## Table: maximum shift of a host atom and defect formation energy of point defects in crystals that contain nitrogen

For 14 point defects in crystals that contain nitrogen, we calculated the maximum shift of a host atom and defect formation energy with SevenNet-0, using SevenNet. The results are collected in the following table.

| crystal | crystal structure | defect | max. shift of a host atom (Å) | defect formation energy (eV) |
|---|---|---|---|---|
| Ti4AlInN2 | P-6m2 | Al interstitial, cell of 33 atoms | 1.7 | 1.673 |
| Zr3CN | R32 | Zr interstitial, cell of 31 atoms | 1.2 | 4.398 |
| ScGaN2 | Cm | H interstitial, +1% biaxial strain in the (11-20) plane, cell of 33 atoms | 0.9 | 0.233 |
| Al5GaN6 | P3m1 | Al vacancy (site 4 of 5), cell of 47 atoms | 0.3 | 8.948 |
| AlFe3N4 | R3m | Al vacancy, cell of 31 atoms | 0.2 | 3.848 |
| Sc3AlIn3N7 | Cm | Sc vacancy (site 2 of 3), cell of 27 atoms | 0.2 | 6.451 |
| GaB5PN5 | P3m1 | B vacancy (site 2 of 5), cell of 47 atoms | 0.2 | 4.122 |
| Mg2SiGeN4 | Pc | Ge-on-Mg antisite (site 2 of 2), cell of 32 atoms | 0.2 | 3.454 |
| YScAlN3 | P3m1 | Al vacancy, cell of 23 atoms | 0.2 | 7.096 |
| Ti4CN3 | P4/mmm | Ti vacancy (next to 4 C and 2 N), cell of 31 atoms | 0.1 | 5.473 |
| MoN | P6_3mc | B interstitial, cell of 33 atoms | 0.1 | 2.166 |
| Si3GeSn2N8 | Pm | Ge-on-Si antisite (site 3 of 3), cell of 28 atoms | 0.1 | 2.178 |
| Zr3HfTi2N6 | Cm | N vacancy (next to 2 Hf, 2 Ti and 2 Zr), cell of 35 atoms | 0.1 | 2.925 |
| Y2ScAlN4 | R3m | N vacancy (next to 6 Y), cell of 31 atoms | 0.1 | 4.171 |

There is no clear connection between the maximum shift of a host atom and the defect formation energy of these crystals. The highest defect formation energy in the table belongs to the Al vacancy in Al5GaN6, with 8.948 eV, and the lowest to the H interstitial in ScGaN2, with 0.233 eV.

We treat neutral defects only, with energies for atoms exchanged with the pure elements.